Results for crystals that contain selenium: band gaps

This table holds calculated band gaps for 7 crystals that contain selenium. The method was PBEsol+D3, run in GPAW. All structures had first been relaxed with PBE+D3(BJ). The mean atomic mass was worked out from the formula. The calculations did not produce it.

| crystal | band gap (eV) | mean atomic mass (u) |
|---|---|---|
| Bi8Se3S (P3m1) | 0.00 | 161.7 |
| Bi2TeSe2 (R-3m) | 0.45 | 140.7 |
| GaTlTeSe (P3m1) | 0.00 | 120.2 |
| BiSbSe3 (R-3m) | 0.00 | 113.5 |
| In6Te2Se3S (Cm) | 0.20 | 101.1 |
| SnSeS (P2/m) | 0.65 | 76.6 |
| Al4Se3S (P3m1) | 1.14 | 47.1 |

Where the mean atomic mass is higher, the band gap is mostly smaller. Check Bi2TeSe2 and BiSbSe3 for yourself. Bi2TeSe2 has the higher mean atomic mass (140.7 u, against 113.5 u for BiSbSe3), yet its band gap (0.45 eV) is larger than that of BiSbSe3 (0.00 eV).

Measured band gaps are usually larger than those from PBEsol+D3.